This table covers 8 crystals of space group I-4m2 that contain carbon. Their lattice parameter a, elastic constant C13 and maximum zone-centre phonon frequency without LO shift were obtained from calculations with PET-OMat-S in UPET.

| crystal | a (Å) | C13 (GPa) | max. phonon at Γ, no LO shift (cm⁻¹) |
|---|---|---|---|
| TiSi4C5 | 3.13 | 121.6 | 865.26 |
| Si6GeC7 | 3.12 | 118.6 | 916.62 |
| Si6SnC7 | 3.16 | 115.1 | 885.34 |
| Si6PbC7 | 3.18 | 111.2 | 869.06 |
| Ta2Ge2SnC | 3.84 | 92.5 | 643.02 |
| Si5C | 3.60 | 75.2 | 593.35 |
| ZrMnC | 4.41 | 66.0 | 703.29 |
| VMnC | 3.97 | 42.3 | 755.48 |

- Among the crystals listed, TiSi4C5 has the highest elastic constant C13, at 121.6 GPa, and VMnC the lowest elastic constant C13, at 42.3 GPa.
- Where the lattice parameter a is larger, the elastic constant C13 is usually lower.
- TiSi4C5 has a larger lattice parameter a than Si6GeC7 (3.13 Å against 3.12 Å), yet its elastic constant C13 is higher, at 121.6 GPa against 118.6 GPa.
- Replacing one element by the heavier members of its group lowers the elastic constant C13 at every step: Si6GeC7 118.6 GPa, Si6SnC7 115.1 GPa, Si6PbC7 111.2 GPa.